Summary: density and volume per atom of crystals of space group R3m that contain carbon

The table lists the density and volume per atom of 16 crystals of space group R3m that contain carbon, which I calculated with PET-OMAD-S in UPET 0.3.1. Only the mean atomic mass is not a calculated quantity here, since it follows from the formula.

```
crystal,density (g/cm³),mean atomic mass (u),volume per atom (Å³)
Ta3Nb2C5,10.25,78.87,12.782
TaVMo2C4,9.76,58.98,10.033
Ta2V2SiC3,9.76,65.99,11.230
Ti2Ta2NbC5,9.61,61.06,10.547
ZrTaSiC,8.84,78.07,14.672
SnC,6.81,65.36,15.939
Ti3Nb2CN4,6.67,39.75,9.899
NbVSiC,6.08,45.99,12.553
VInC2,5.78,47.45,13.620
SiSn2C5,5.53,40.70,12.220
Si3Ge4Sn2C,4.82,62.42,21.527
Al4TeSeC2,3.95,42.32,17.787
Si5Ge4C,3.90,44.30,18.843
Al4GeC2,3.42,29.23,14.173
Si5C2,2.67,23.49,14.636
LiCNO,1.89,12.24,10.735
```

In general, where the mean atomic mass is higher, the density tends to be higher too. One exception is Si3Ge4Sn2C: its mean atomic mass is higher than that of Ti3Nb2CN4 (62.42 u against 39.75 u), yet its density is lower (4.82 g/cm³ against 6.67 g/cm³). Although the atoms of Si3Ge4Sn2C are heavier than those of Ti3Nb2CN4, Si3Ge4Sn2C has the lower density. This is because its volume per atom is larger (21.527 Å³ against 9.899 Å³). I also see the tendency broken for SnC against TaVMo2C4. With 65.36 u, SnC has a higher mean atomic mass than TaVMo2C4 (58.98 u), while its density (6.81 g/cm³) is lower than that of TaVMo2C4 (9.76 g/cm³). More room per atom explains why SnC is less dense than TaVMo2C4. Its volume per atom of 15.939 Å³, against 10.033 Å³, more than makes up for its heavier atoms. The density ranges from 1.89 g/cm³ for LiCNO to 10.25 g/cm³ for Ta3Nb2C5. Split by whether they contain tantalum, the crystals give mean densities of 9.64 g/cm³ (the 5 that do) and 4.68 g/cm³ (the rest).